Density of states near the Fermi level, density and shear modulus of crystals that contain arsenic

Here are 6 crystals that contain arsenic with their density of states near the Fermi level, density and shear modulus. The values come from r2SCAN calculations run in VASP 6.6.1.

```
crystal    structure  DOS within 0.2 eV of the Fermi level (states/eV per atom)  density (g/cm³)  shear modulus (GPa)
In2BAsP2        P3m1                                                      0.047             4.78                20.15
Th2AsPTe2      P-4m2                                                      0.251             8.41                37.78
CoAs            Pnma                                                      0.606             8.49                90.88
Fe3As          Pm-3n                                                      0.565             8.15                69.00
Mg3GaAs        Pm-3m                                                      0.483             2.96                19.86
AlAs       rock salt                                                      0.346             4.65                43.02
```

CoAs has the highest shear modulus in the table at 90.88 GPa, and Mg3GaAs the lowest at 19.86 GPa. On the whole, density goes up with shear modulus: where the shear modulus is higher, the density tends to be higher too. Fe3As and Th2AsPTe2 go against this. Fe3As has the higher shear modulus of the two (69.00 GPa against 37.78 GPa), yet its density is lower: 8.15 g/cm³ against 8.41 g/cm³.